### Computed maximum atomic spin moment and maximum gap near the Fermi level of selected point defects in crystals that contain strontium

The table lists the maximum atomic spin moment and maximum gap near the Fermi level of 7 point defects in crystals that contain strontium, calculated with WC in SIESTA. Geometries were taken from a preceding r2SCAN relaxation.

| crystal | crystal structure | defect | max. spin moment of an atom (μB) | max. gap near the Fermi level (eV) |
|---|---|---|---|---|
| SrSnO3 | Imma | V-doped, cell of 30 atoms | 0.936 | 1.85 |
| SrTiO3 | cubic perovskite | Mn-doped, cell of 40 atoms | 2.522 | 1.42 |
| SrWO4 | I4_1/a | K-doped, cell of 24 atoms | 0.083 | 4.43 |
| Ba3SrTa2O9 | P6_3/m | N-doped, cell of 30 atoms | 0.662 | 2.39 |
| Sr2MnO4 | I4/mmm | Mn-on-Sr antisite, cell of 28 atoms | 4.491 | 0.22 |
| Sr2SnO4 | Cmce | Ga-doped, cell of 28 atoms | 0.213 | 2.89 |
| SrBi2O6 | P-31m | Sr-on-Bi antisite, cell of 27 atoms | 0.431 | 1.05 |

Among the listed crystals, maximum gap near the Fermi level is largest for K-doped SrWO4 (4.43 eV) and smallest for the Mn-on-Sr antisite in Sr2MnO4 (0.22 eV). A larger maximum gap near the Fermi level is mostly accompanied by a smaller maximum atomic spin moment. V-doped SrSnO3 deviates from this trend: its maximum gap near the Fermi level (1.85 eV) exceeds that of the Sr-on-Bi antisite in SrBi2O6 (1.05 eV), yet its maximum atomic spin moment (0.936 μB) is larger than that of the Sr-on-Bi antisite in SrBi2O6 (0.431 μB).